Here we look at 11 point defects in crystals that contain titanium. Their density of states near the Fermi level, distance to the site's neighbours and change in volume per atom were calculated with HSE06, using the unnamed code, and are collected in the table.

```
crystal  crystal structure                      defect  DOS within 0.4 eV of the Fermi level (states/eV per atom)  mean distance to neighbours (Å)  change in volume (%)
Ti2N                rutile                    6.25% Hf                                                      0.351                            2.155                  1.82
TiN              rock salt                    12.5% Pd                                                      0.335                            2.262                  3.53
TiSe             NiAs type   S-doped, cell of 36 atoms                                                      0.406                            2.472                 -0.61
Ti5Se4                I4/m  Hf-doped, cell of 27 atoms                                                      0.534                            2.722                  1.43
Ti2Pd               I4/mmm                    5.56% Pt                                                      0.500                            2.730                 -0.04
Ti3Au                Pm-3n                    12.5% Ni                                                      0.706                            2.782                 -1.19
TiPt3             P6_3/mmc                    8.33% Au                                                      0.311                            2.787                  0.98
TiAu                P4/nmm                    6.25% Ag                                                      0.384                            2.983                  0.00
Ti3In             P6_3/mmc  Zr-doped, cell of 24 atoms                                                      0.672                            2.984                  1.54
Ti2AlC            P6_3/mmc                    5.56% Sn                                                      0.274                            3.006                  0.34
Ti                     hcp                    5.56% Sr                                                      0.730                            3.058                  5.41
```

If we sort the crystals by change in volume per atom, the distance to the site's neighbours goes up and down without a clear pattern. In this set, no crystal has a change in volume per atom above that of Ti with 5.56% Sr (5.41 %), and none has one below that of Ti3Au with 12.5% Ni (-1.19 %).